## Data set on sheets that contain tellurium: electron affinity, ionisation energy and band gap

In the table, 12 sheets that contain tellurium are listed together with their electron affinity, ionisation energy and band gap, obtained from r2SCAN calculations performed in VASP. These calculations start from structures relaxed with a different method, PBE.

| crystal | electron affinity (eV) | ionisation energy (eV) | band gap (eV) |
|---|---|---|---|
| BiSb3Te2Se4 | 4.72 | 5.799 | 1.1 |
| Hf6TeSe10S | 4.97 | 5.796 | 0.8 |
| GaBiTe2Se | 4.36 | 5.601 | 1.2 |
| ZrHfTeSeS2 | 5.22 | 5.543 | 0.3 |
| ScSbTe3 | 4.83 | 5.439 | 0.6 |
| AlGa5Te5Se | 3.76 | 5.437 | 1.7 |
| BiSbTe3 | 4.35 | 5.369 | 1.0 |
| BiAsTe2Se | 4.45 | 5.199 | 0.7 |
| Sb2Te3 | 4.17 | 5.072 | 0.9 |
| As2Te3 | 4.24 | 4.930 | 0.7 |
| WMoTe4 | 3.76 | 4.923 | 1.2 |
| GeTe | 3.40 | 4.270 | 0.9 |

Of the crystals listed, BiSb3Te2Se4 has the highest ionisation energy, 5.799 eV, and GeTe has the lowest ionisation energy, 4.270 eV. The ionisation energies roughly follow the electron affinities, with the higher ionisation energies found mostly among the crystals of larger electron affinity. Compare ZrHfTeSeS2 and BiSb3Te2Se4: the electron affinity is larger for ZrHfTeSeS2 (5.22 eV against 4.72 eV), whereas the ionisation energy of ZrHfTeSeS2 is lower (5.543 eV against 5.799 eV). This does not follow the tendency. For As2Te3 and AlGa5Te5Se, the tendency is not followed either. As2Te3 is found to have the larger electron affinity of the two (4.24 eV and 3.76 eV, respectively), whereas the ionisation energy calculated for As2Te3 (4.930 eV) is lower than that calculated for AlGa5Te5Se (5.437 eV). Averaged over the 6 crystals that contain selenium, the ionisation energy is 5.562 eV. For the remaining crystals the mean is 5.000 eV.